## Crystals that contain magnesium: density, bulk modulus, band gap and volume per atom

Below are PBE+D4 values of density, bulk modulus, band gap and volume per atom for 9 crystals that contain magnesium, obtained with CP2K.

```
crystal,structure,density (g/cm³),bulk modulus (GPa),band gap (eV),volume per atom (Å³)
MgH2,rutile,1.458,47,3.7,9.99
Mg2PCl,P-6m2,2.063,48,0.9,23.15
CaMgCl4,C2/m,2.303,22,4.8,24.77
MgCl2,CdI2 type,2.374,25,5.0,22.19
MgZnSe2,R3m,4.156,53,1.5,24.73
MgTe,NiAs type,4.803,49,0.8,26.26
MgTe,rock salt,4.811,49,0.3,26.22
Mg4Ag3Au,Im-3m,7.124,74,0.0,18.00
Mg4AgAu3,Im-3m,9.335,84,0.0,17.70
```

The volume per atom is largest for MgTe (NiAs type), at 26.26 Å³, and smallest for MgH2, at 9.99 Å³. The volume per atom appears unrelated to the bulk modulus within this set.